**Mean nearest-neighbour distance and density of crystals that contain gallium from calculation**

For this numerical experiment the mean nearest-neighbour distance and density of 18 crystals that contain gallium were calculated with PBEsol, using VASP 6.6.1, and the results are collected in the following table. The mean atomic mass listed for each crystal follows from its formula alone and does not come from the calculations.

| crystal | mean atomic mass (u) | mean nearest-neighbour distance (Å) | density (g/cm³) |
|---|---|---|---|
| Hf3Ga2PC4 (R3m) | 75 | 2.2419 | 9.87 |
| GaCd2AgO4 (I-42m) | 58 | 2.0004 | 6.55 |
| Ga3In3As4N2 (Pm) | 73 | 2.2456 | 5.91 |
| Al2GaInTe4 (I222) | 94 | 2.8436 | 5.69 |
| GaIn5Sb5As (Cm) | 111 | 2.7203 | 5.65 |
| GaIn3As4 (Cm) | 89 | 2.5449 | 5.53 |
| Ga8Sb7P (P3m1) | 90 | 2.5514 | 5.47 |
| Ga7Sb2As5 (R3m) | 79 | 2.4819 | 5.39 |
| Y2AlGaN4 (I-4) | 41 | 2.0109 | 5.38 |
| Ga3In5Sb4P4 (Pm) | 87 | 2.5452 | 5.23 |
| AlGa3As3N (Pmm2) | 59 | 2.2739 | 5.17 |
| Ga5InSb2AsP3 (Pm) | 73 | 2.4265 | 5.04 |
| Ga3In3As2P4 (Cm) | 69 | 2.4249 | 4.86 |
| Sc5GaN6 (P4/mmm) | 32 | 2.1857 | 4.78 |
| AlGa4P3N2 (R3m) | 43 | 2.1254 | 4.36 |
| Sc2GaInS6 (P-6m2) | 47 | 2.4837 | 3.59 |
| Al3GaP2N2 (Pm) | 30 | 2.0210 | 3.36 |
| ScGaP2 (P-4m2) | 44 | 2.4319 | 3.24 |

The mean atomic mass and the mean nearest-neighbour distance broadly rise together: crystals whose mean atomic mass is higher usually also have a larger mean nearest-neighbour distance. An exception to the trend appears when Hf3Ga2PC4 is compared with Sc2GaInS6. The mean atomic mass of Hf3Ga2PC4, 75 u, is higher than that of Sc2GaInS6, 47 u, and still its mean nearest-neighbour distance is smaller, 2.2419 Å against 2.4837 Å. A second departure from this tendency appears for GaCd2AgO4 and Sc5GaN6: although GaCd2AgO4 has the higher mean atomic mass (58 u against 32 u), its mean nearest-neighbour distance of 2.0004 Å is smaller than the 2.1857 Å found for Sc5GaN6. The mean nearest-neighbour distance spans a range from 2.0004 Å for GaCd2AgO4 up to 2.8436 Å for Al2GaInTe4.